# Minimum direct gap and effective hole mass of crystals that contain lanthanum

The minimum direct gap and effective hole mass below are computed values. We got them with AM05 in SIESTA, for 10 crystals that contain lanthanum. Before these runs, the structures had already been relaxed, using r2SCAN. The mean atomic mass is here for reference. It's fixed by the formula, not computed.

| crystal | minimum direct gap (eV) | hole mass (mₑ) | mean atomic mass (u) |
|---|---|---|---|
| LaSc3O6 (Imm2) | 3.520 | 1.1 | 37.0 |
| La2ScAlO6 (P-6m2) | 3.318 | 2.3 | 44.6 |
| LaScB2S6 (R-3) | 1.955 | 0.7 | 39.8 |
| LiLaNb2O7 (I-4m2) | 1.747 | 1.5 | 40.3 |
| La2AlBiO6 (P-6m2) | 2.834 | 1.1 | 61.0 |
| LaLuTaNbO8 (P2) | 3.665 | 1.9 | 59.6 |
| La2LuAlO6 (P-6m2) | 3.541 | 2.2 | 57.6 |
| LiLaTa2O7 (I-4m2) | 2.401 | 1.5 | 56.3 |
| LaScO3 (P3m1) | 3.737 | 1.9 | 46.4 |
| LaScB2Te6 (R-3) | 1.101 | 0.4 | 97.1 |

Put the effective hole mass next to the minimum direct gap. Mostly, when one goes up, so does the other. The trend isn't perfect. Compare La2ScAlO6 with LaLuTaNbO8. Effective hole mass: 2.3 mₑ and 1.9 mₑ. Minimum direct gap: 3.318 eV and 3.665 eV. So La2ScAlO6 has the larger effective hole mass, but its minimum direct gap is smaller.

For the effective hole mass, the two ends are La2ScAlO6 at 2.3 mₑ and LaScB2Te6 at 0.4 mₑ. Now group them. Crystals that contain aluminium: 3 of them, mean effective hole mass 1.9 mₑ. All the others: mean effective hole mass 1.3 mₑ.